## Calculated change in volume per atom, substitution energy and distance to the site's neighbours of silicon-doped crystals

For 12 silicon-doped crystals, the change in volume per atom, substitution energy and distance to the site's neighbours were calculated with MACE-MPA-0 in MACE and are given below.

```
crystal,crystal structure,defect,change in volume (%),substitution energy (eV),mean distance to neighbours (Å)
AlGaInP3,Imm2,"Si-doped, cell of 30 atoms",0.446,1.499,2.4815
BP,I-4m2,"Si-doped, +1.5% biaxial strain in the (001) plane, cell of 32 atoms",1.850,1.248,2.1946
Al2GaBP3N,Amm2,"Si-doped, cell of 32 atoms",4.671,2.778,2.3660
Ti4SN4O,Cm,"Si-doped, cell of 30 atoms",-10.882,0.842,2.2385
Al2Ga3As5,Imm2,"Si-doped, cell of 30 atoms",-1.208,0.778,2.4180
ScN,rock salt,"Si-doped, cell of 32 atoms",4.048,6.162,2.4603
Al5Mo,R-3c,"Si-doped, cell of 48 atoms",-0.259,0.468,2.7640
Al2CoNi3,P4mm,"Si-doped, cell of 24 atoms",-1.060,-0.371,2.3608
Ga2Te3,I4_1md,"Si-doped, cell of 30 atoms",-1.112,0.918,2.5639
Fe6Ge2B,P-62m,"Si-doped, cell of 27 atoms",-1.196,-0.795,2.4102
AlCuTeS,I2_12_12_1,"Si-doped, cell of 32 atoms",-0.553,1.712,2.4125
AlGaIn2O6,P-6m2,"Si-doped, cell of 30 atoms",-3.747,-1.549,1.8662
```

The change in volume per atom follows the substitution energy in most cases: a higher substitution energy, a larger change in volume per atom. Compare Si-doped Ti4SN4O and Si-doped Al2CoNi3: substitution energy 0.842 eV and -0.371 eV, change in volume per atom -10.882 % and -1.060 %. Despite the higher substitution energy, Si-doped Ti4SN4O has the smaller change in volume per atom. Crystals that contain nitrogen, 3 in total, average 3.261 eV in substitution energy. The remaining crystals average 0.434 eV. The highest substitution energy belongs to Si-doped ScN and the lowest substitution energy to Si-doped AlGaIn2O6.

The defects are neutral, and their energies are for atoms exchanged with the pure elements.